Computed maximum atomic spin moment and maximum gap near the Fermi level for point defects in crystals that contain oxygen

I calculated the maximum atomic spin moment and maximum gap near the Fermi level of 16 point defects in crystals that contain oxygen with PBE0@PBE, using GPAW 26.7.0, and collect the results in the table below. The crystal structures were relaxed beforehand with PBE.

| crystal | crystal structure | defect | max. spin moment of an atom (μB) | max. gap near the Fermi level (eV) |
|---|---|---|---|---|
| K2TaNbO6 | Fm-3m | O interstitial, cell of 31 atoms | 0.9 | 3.8 |
| SnSiO4 | C222_1 | Si vacancy, cell of 23 atoms | 0.6 | 3.7 |
| HfGeO4 | Cmmm | Ge vacancy, cell of 23 atoms | 0.6 | 2.9 |
| SiO2 | P4_12_12 | Si vacancy, cell of 23 atoms | 0.6 | 3.8 |
| ZnBeO2 | I-42d | Ag-doped, cell of 40 atoms | 0.3 | 2.4 |
| SiSn3O8 | Cmmm | N-doped, cell of 24 atoms | 0.3 | 3.4 |
| BaBe3O4 | P-62c | Be vacancy (3-fold site), cell of 63 atoms | 0.3 | 4.2 |
| MgGa2O4 | spinel | Mg vacancy, cell of 27 atoms | 0.3 | 2.4 |
| La2YAlO6 | R-3 | 16.7% N | 0.3 | 3.1 |
| Al2O3 | R-3c | N-doped, cell of 40 atoms | 0.3 | 4.0 |
| Mg2Zr3O8 | P6_3mc | La-doped, cell of 26 atoms | 0.3 | 3.5 |
| YTaO4 | P2_1 | Y vacancy, cell of 23 atoms | 0.2 | 3.2 |
| Zr3HfO8 | Amm2 | 12.5% N | 0.2 | 3.1 |
| ZrO2 | Ccce | N-doped, −3.6% biaxial strain in the (110) plane, cell of 24 atoms | 0.2 | 3.0 |
| Mg2C2S3O3 | C2 | N-doped, cell of 30 atoms | 0.2 | 2.5 |
| ZrHfO4 | P-4m2 | Bi-doped, cell of 24 atoms | 0.2 | 4.2 |

The 3 crystals that contain magnesium have a mean maximum gap near the Fermi level of 2.8 eV, compared with 3.4 eV for the remaining ones. The maximum atomic spin moments and maximum gaps near the Fermi level in the table do not vary together in any evident manner.